The table below lists the change in volume per atom and distance to the site's neighbours of 11 point defects in crystals that contain boron, calculated with PBEsol in GPAW 26.7.0.

| crystal | crystal structure | defect | change in volume (%) | mean distance to neighbours (Å) |
|---|---|---|---|---|
| MgTiB4 | P6/mmm | 25% C | -4.386 | 1.69 |
| BN | zinc blende | Si-doped, cell of 54 atoms | 3.854 | 1.82 |
| B | R-3m | 8.33% Be | 3.430 | 1.88 |
| MoB2 | R-3m | O-doped, cell of 24 atoms | 1.039 | 2.12 |
| InB3P4 | P-4m2 | 6.25% Se | 1.272 | 2.16 |
| AlBAsN | Cm | 11.1% Sn, −1.5% biaxial strain in the (10-10) plane | 0.761 | 2.20 |
| LuNi2B2C | I4/mmm | 25% Al | 4.089 | 2.21 |
| Re7B3 | P6_3mc | 7.14% W | 0.465 | 2.28 |
| Al2B3As5 | R3m | S-doped, cell of 30 atoms | 0.291 | 2.35 |
| GaBP2 | P-4m2 | 25% Cd | 1.411 | 2.40 |
| Al4B2Sb3As3 | P3m1 | Sn-doped, cell of 36 atoms | -0.399 | 2.57 |

No clear trend connects the change in volume per atom with the distance to the site's neighbours among these crystals. With 4.089 %, the change in volume per atom of LuNi2B2C with 25% Al is the largest in the table. That of MgTiB4 with 25% C, -4.386 %, is the smallest.